The following data cover 8 point defects in crystals that contain sulfur. For each crystal they give the defect formation energy and gap between filled and empty levels, calculated with rVV10 in the unnamed code.

| crystal | crystal structure | defect | defect formation energy (eV) | gap between filled and empty levels (eV) |
|---|---|---|---|---|
| PbSnS2 | Amm2 | Sn-on-S antisite (5-fold site), cell of 24 atoms | 2.700 | 0.00 |
| PdSeS | P2_1/c | Pd vacancy (site 1 of 2), cell of 23 atoms | 1.438 | 0.00 |
| NiPS3 | C2/m | Ni vacancy, cell of 29 atoms | 1.218 | 0.00 |
| Mo2TeS3 | P3m1 | S vacancy (site 1 of 3), cell of 23 atoms | 3.224 | 0.00 |
| Ge2SnSb6Te9S3 | Cm | Te-on-Sb antisite (site 2 of 4), cell of 42 atoms | 1.012 | 0.00 |
| CrSBr | Pmmn | Cr vacancy, cell of 35 atoms | 3.026 | 0.04 |
| Mo2Te3S | P3m1 | Te vacancy (site 1 of 3), cell of 23 atoms | 2.213 | 0.11 |
| Mo2TeSeS2 | P3m1 | S-on-Se antisite, cell of 24 atoms | -0.548 | 0.25 |

Knowing the defect formation energy of a crystal in this table says little about its gap between filled and empty levels.